## Results for films that contain titanium: density of states near the Fermi level and work function

Calculated density of states near the Fermi level and work function are given for 10 films that contain titanium. The calculations used LDA and were run in SIESTA 5.4.2. The calculations were performed on structures previously relaxed with PBE.

```
crystal        crystal structure    film  DOS within 0.2 eV of the Fermi level (states/eV per atom)  work function (eV)
ZrHfTiN3(010)               Imm2   6.7 Å                                                       0.35                 2.7
TiAlNiRu(110)               P4mm   6.5 Å                                                       0.51                 4.6
TiN(110)               rock salt   6.0 Å                                                       0.51                 3.3
TiTaO4(010)                 Cmmm  13.6 Å                                                       0.52                 4.7
TiVC2(10-10)                R-3m   4.3 Å                                                       0.62                 4.3
Ti2O3(0001)                 R-3c   4.7 Å                                                       0.64                 3.6
TiGe2(001)                  Fddd  13.2 Å                                                       0.73                 4.2
TiWSi2(010)                P-6m2   8.9 Å                                                       0.79                 3.8
TiNiSi(100)               P4/nmm   3.6 Å                                                       1.25                 4.1
HfTi3(110)                P4/mmm   6.4 Å                                                       2.11                 3.5
```

In these data the work function is not a useful indicator of the density of states near the Fermi level. The highest density of states near the Fermi level in the table belongs to HfTi3(110) (2.11 states/eV per atom), the lowest to ZrHfTiN3(010) (0.35 states/eV per atom).